### Crystals that contain tungsten: volume per atom and density

Let us work through a set of 13 crystals that contain tungsten. Their volume per atom and density were calculated with SevenNet at the SevenNet-l3i5 level and are listed below. The mean atomic mass is not a result of the calculations. It follows directly from the chemical formula.

```
crystal,structure,volume per atom (Å³),density (g/cm³),mean atomic mass (u)
W3Mo,Immm,16.1,16.65,162
Hg3W,I4/mmm,20.8,15.70,196
Ta3WC4,C2/m,11.1,14.46,97
Ta3WSi2,C2,15.8,13.69,130
CoWP,Pnma,12.3,12.32,91
HfTiW2Mo2,Imm2,17.9,12.18,131
Ni4W,I4/m,11.7,11.88,84
HfW2GeO8,P4/mmm,10.5,9.84,62
ZrAlWC,P-6m2,15.1,8.65,79
TiTaWSi6,P2,14.1,7.59,65
WSi2PbO8,Pmmm,10.9,7.31,48
CrCo2WO8,P2,9.8,6.77,40
Co2Ni2WSi7,R3m,13.4,6.36,51
```

- Of all the crystals listed, Hg3W has the largest volume per atom, 20.8 Å³, while CrCo2WO8 has the smallest, 9.8 Å³.
- Now compare volume per atom with mean atomic mass. On the whole, the crystals with a larger volume per atom are also the ones whose mean atomic mass is higher.
- Compare TiTaWSi6 and Ta3WC4. TiTaWSi6 has the larger volume per atom, 14.1 Å³ against 11.1 Å³. But its mean atomic mass, 65 u, is lower than the 97 u of Ta3WC4.
- A further exception is found with ZrAlWC and CoWP. Of the two, ZrAlWC has the larger volume per atom, 15.1 Å³ compared with 12.3 Å³ for CoWP, but its mean atomic mass is lower, at 79 u against 91 u.
- Among the crystals, 3 contain oxygen. Their volume per atom averages 10.4 Å³, and that of the other crystals averages 14.8 Å³.